### Calculated birefringence and longitudinal speed of sound of crystals of space group R3

The table below lists the birefringence and longitudinal speed of sound of 18 crystals of space group R3, calculated with PBEsol in the unnamed plane-wave code.

| crystal | birefringence, extraordinary less ordinary index | longitudinal speed of sound (km/s) |
|---|---|---|
| Mg6Se5S | 0.0323 | 4.71 |
| La2MgHfO6 | −0.0909 | 5.08 |
| LiTa2AgO6 | −0.0130 | 5.20 |
| Lu2MgHfO6 | −0.0577 | 5.30 |
| Hf3Si3N8 | −0.0678 | 5.84 |
| Li2TaNbO6 | −0.0020 | 6.07 |
| Y3InO6 | −0.0649 | 6.35 |
| CaMgSn2O6 | −0.1116 | 6.43 |
| HfTiZn2O6 | −0.0596 | 6.58 |
| HfZn2SiO6 | −0.0338 | 7.07 |
| ScGa5N6 | 0.0475 | 7.18 |
| ZrTiZn2O6 | −0.0711 | 7.20 |
| Mg2TiSnO6 | −0.2138 | 7.42 |
| Zn4SiGe3O12 | −0.0231 | 7.68 |
| Sc2AlInO6 | −0.0581 | 7.78 |
| Zn4Si3GeO12 | −0.0261 | 8.46 |
| Mg2SiGeO6 | −0.0751 | 8.73 |
| SiBPN4 | −0.0113 | 11.41 |

In this set of crystals, the longitudinal speed of sound and the birefringence do not appear to be related in any clear way. For ScGa5N6 the longitudinal speed of sound is 7.18 km/s, and for ZrTiZn2O6 it is 7.20 km/s, so the two are close. Their birefringences, however, are 0.0475 and -0.0711.